## Computed maximum gap near the Fermi level and maximum atomic spin moment in point defects in crystals that contain selenium

Calculations with WC, performed in GPAW, provide the maximum gap near the Fermi level and maximum atomic spin moment of the 6 point defects in crystals that contain selenium gathered in the following table. The crystal structures entering these calculations had been relaxed with PBE in a prior step.

| crystal | crystal structure | defect | max. gap near the Fermi level (eV) | max. spin moment of an atom (μB) |
|---|---|---|---|---|
| ZnSe | I-4m2 | 6.25% In, −1% biaxial strain in the (001) plane | 0.78 | 0.134 |
| LiCrSeS | R3m | Li interstitial, cell of 29 atoms | 0.80 | 2.880 |
| ZnAl2Se4 | I-4 | Ge-doped, cell of 35 atoms | 1.18 | 0.115 |
| ScSb3Te4Se2 | – | Ti-doped, sheet, cell of 20 atoms | 0.70 | 0.619 |
| NaTiCu3Se4 | P-43m | Cd-doped, cell of 36 atoms | 0.67 | 0.124 |
| Zn3Be2Te3Se2 | R3m | Be vacancy (next to 1 Se and 3 Te), cell of 29 atoms | 0.73 | 0.000 |

Among these crystals, Ge-doped ZnAl2Se4 has the largest maximum gap near the Fermi level, at 1.18 eV, while Cd-doped NaTiCu3Se4 has the smallest, at 0.67 eV. There is no evident connection here between the maximum atomic spin moment and the maximum gap near the Fermi level. The mean maximum gap near the Fermi level is 0.90 eV among the 3 crystals that contain zinc and 0.72 eV among the remaining ones.